The following table contains calculated Fermi velocity and density of states near the Fermi level for 8 crystals of space group Pmm2. The calculations were done with PBE in SIESTA. The structures used here are those obtained from an earlier relaxation with PBEsol. Note on the mean atomic mass: it follows from the formula and does not depend on the calculations.

\begin{tabular}{lrrr}
\hline
crystal & mean Fermi velocity (×10⁵ m/s) & mean atomic mass (u) & DOS within 0.2 eV of the Fermi level (states/eV per atom) \\
\hline
NiPdSiGe & 6.248 & 66.5 & 0.30 \\
Ni2SiGe & 5.863 & 54.5 & 0.31 \\
AlInSbP & 9.574 & 73.6 & 0.36 \\
Ge2SnAs & 9.929 & 84.7 & 0.38 \\
AlInSbAs & 9.537 & 84.6 & 0.39 \\
AlGe2Sn & 9.579 & 72.7 & 0.39 \\
VWN2 & 4.001 & 65.7 & 0.48 \\
MnCoNiPd & 3.063 & 69.7 & 0.73 \\
\hline
\end{tabular}

In this set, the Fermi velocity is highest for Ge2SnAs and lowest for MnCoNiPd. In general, the Fermi velocity is higher where the mean atomic mass is higher, though not in every case. This does not hold for AlInSbAs and AlGe2Sn. Although the mean atomic mass of AlInSbAs is higher (84.6 u compared with 72.7 u), its Fermi velocity of 9.537 ×10⁵ m/s is lower than the 9.579 ×10⁵ m/s of AlGe2Sn. I find a mean Fermi velocity of 9.563 ×10⁵ m/s for the 3 crystals that contain aluminium, and 5.821 ×10⁵ m/s for the rest.